This table gathers the bulk modulus and volume per atom of 12 crystals that contain yttrium, all computed at the PET-MAD-S 1.6 level with UPET.

```
crystal             bulk modulus (GPa)  volume per atom (Å³)
YScAl2N4 (P2/m)                 202.85                10.591
YSc2GaN4 (C2/m)                 185.84                11.786
YSc5N6 (Cmmm)                   183.61                11.883
Y2Sc5GaN8 (P4/mmm)              178.60                12.043
YAlGa2N4 (Pm)                   166.05                12.659
YScN2 (C2/m)                    159.26                13.073
Y2InN3 (I4/mmm)                 156.76                14.078
Y2ScIn3N6 (Pm)                  140.23                15.293
Y2PF3 (Cmmm)                     63.69                24.013
YGaAg2H8 (I-4)                   50.26                10.545
Ca2Y2Bi2C (P-6m2)                47.56                30.164
Cs2NaYCl6 (Fm-3m)                20.86                31.010
```

A larger volume per atom usually goes along with a lower bulk modulus, although the pattern is not strict. The tendency does not hold everywhere. For YAlGa2N4, the volume per atom is 12.659 Å³, above the 10.545 Å³ of YGaAg2H8, but the bulk modulus of YAlGa2N4, 166.05 GPa, is higher than that of YGaAg2H8, 50.26 GPa. Among these crystals, Cs2NaYCl6 has the largest volume per atom, at 31.010 Å³, and YGaAg2H8 the smallest, at 10.545 Å³.